Electron affinity and ionisation energy of sheets that contain sulfur

This section treats 17 sheets that contain sulfur. The table gives their electron affinity and ionisation energy, each computed with vdW-DF-cx in SIESTA 5.4.2. We take the crystal structures from relaxations carried out beforehand with PBE+D3(BJ).

```
crystal                      form  electron affinity (eV)  ionisation energy (eV)
SnS2                     3 layers                     5.3                   6.713
Sn2SeS3              single layer                     5.3                   6.470
Ti2Sn3S10                2 layers                     5.7                   6.419
Hf2TiSnS8            single layer                     5.8                   6.398
ZrHf3S8              single layer                     5.2                   6.308
ZrHfS4                   2 layers                     5.3                   6.282
Sn5Se3S7             single layer                     5.3                   6.221
HfS2                     5 layers                     5.3                   6.188
In2SeS               single layer                     4.3                   6.106
InS        turned 180°, S over In                     4.6                   6.002
W2MoS6               single layer                     4.1                   5.969
WS2                  single layer                     3.8                   5.798
GeSeS                single layer                     5.7                   5.752
Ga3SeS2                  2 layers                     3.8                   5.688
WMoS4                    2 layers                     4.3                   5.490
MoTeS                    4 layers                     5.0                   5.097
MoSeS                    2 layers                     3.8                   4.682
```

SnS2 shows the highest ionisation energy in the table (6.713 eV), while MoSeS shows the lowest (4.682 eV). On the whole, the ionisation energy grows with the electron affinity, although the trend admits exceptions.

One exception concerns GeSeS and ZrHf3S8: GeSeS has the larger electron affinity, 5.7 eV compared with 5.2 eV, but its ionisation energy, 5.752 eV, is lower than the 6.308 eV of ZrHf3S8. For the 4 crystals that contain molybdenum, the ionisation energy averages 5.309 eV. The remaining crystals average 6.180 eV.